Table of formation energy, volume per atom and maximum zone-centre phonon frequency without LO shift for crystals that contain iron

Below are formation energy, volume per atom and maximum zone-centre phonon frequency without LO shift of 15 crystals that contain iron, all computed with PET-OMat-S using UPET.

| crystal | formation energy (eV/atom) | volume per atom (Å³) | max. phonon at Γ, no LO shift (cm⁻¹) |
|---|---|---|---|
| LuFePt (Imma) | -0.74 | 16.77 | 270.65 |
| FeAgPd6 (P4/mmm) | -0.08 | 15.27 | 210.16 |
| FeIr3 (Cu3Au type) | -0.04 | 13.91 | 164.65 |
| FePd (P-3m1) | 0.02 | 13.88 | 244.60 |
| Fe3CoNi4Pt4 (Pmm2) | -0.16 | 12.83 | 254.60 |
| Fe2Ru (Fmmm) | 0.17 | 12.75 | 281.15 |
| Fe2CoPt (Pmmm) | -0.10 | 12.75 | 230.68 |
| Fe4Ni2PdPt (Pmm2) | -0.08 | 12.61 | 256.26 |
| Fe2NiRu (P4/mmm) | 0.13 | 12.38 | 250.26 |
| Fe4Co2NiPt (Amm2) | -0.04 | 12.09 | 271.69 |
| Fe4W (I4/m) | 0.11 | 11.57 | 252.39 |
| MnFe2Co8Pt (Pmm2) | -0.01 | 11.50 | 275.35 |
| MnFe2Ni12Pt (R-3m) | -0.08 | 11.39 | 292.97 |
| Fe2Co2Ni3 (I4mm) | -0.01 | 11.02 | 290.80 |
| Fe3Ni3C2 (C2) | 0.06 | 9.88 | 635.05 |

Fe3Ni3C2 shows the highest maximum zone-centre phonon frequency without LO shift here (635.05 cm⁻¹), while FeIr3 shows the lowest (164.65 cm⁻¹). Crystals whose maximum zone-centre phonon frequency without LO shift is higher tend to have a smaller volume per atom. An exception: LuFePt has the higher maximum zone-centre phonon frequency without LO shift (270.65 cm⁻¹ against 230.68 cm⁻¹ for Fe2CoPt) but a larger volume per atom (16.77 Å³ against 12.75 Å³). In a further exception, the maximum zone-centre phonon frequency without LO shift of Fe2Ru is higher than that of Fe4W, 281.15 cm⁻¹ against 252.39 cm⁻¹, while its volume per atom is larger, 12.75 Å³ against 11.57 Å³. The maximum zone-centre phonon frequency without LO shift of LuFePt (270.65 cm⁻¹) is close to that of Fe4Co2NiPt (271.69 cm⁻¹), while the volumes per atom differ clearly (16.77 Å³ and 12.09 Å³).